For 11 crystals that contain fluorine, the effective hole mass and static permittivity were calculated with PBEsol using VASP 6.6.1 and are given below.

| crystal | structure | hole mass (mₑ) | static relative permittivity |
|---|---|---|---|
| SrHF | half-Heusler | 5.491 | 8.1 |
| LaMg2Te3F | P-6m2 | 0.423 | 19.5 |
| NaO3F | P2_13 | 5.141 | 6.5 |
| ZrHfN2F2 | P-4m2 | 1.465 | 31.5 |
| MgHF | half-Heusler | 0.836 | 11.0 |
| Ba2BrClF2 | P4mm | 1.206 | 9.3 |
| ZnF2 | P3_121 | 2.915 | 6.1 |
| CaF2 | Pnnm | 4.611 | 6.7 |
| Mg2SnF6 | P-62m | 2.877 | 13.0 |
| NaAsF6 | R-3 | 4.258 | 3.8 |
| MgCdF4 | P4/mmm | 2.043 | 10.3 |

SrHF shows the largest effective hole mass in the table, 5.491 mₑ, while LaMg2Te3F shows the smallest, 0.423 mₑ. As a tendency, the static permittivity is lower for the crystals with a larger effective hole mass. SrHF and ZnF2 run against this tendency. The effective hole mass is 5.491 mₑ for SrHF and 2.915 mₑ for ZnF2, but the static permittivity of SrHF, 8.1, is higher than that of ZnF2, 6.1. The 4 crystals that contain magnesium have a mean effective hole mass of 1.545 mₑ. For the others, the mean is 3.584 mₑ.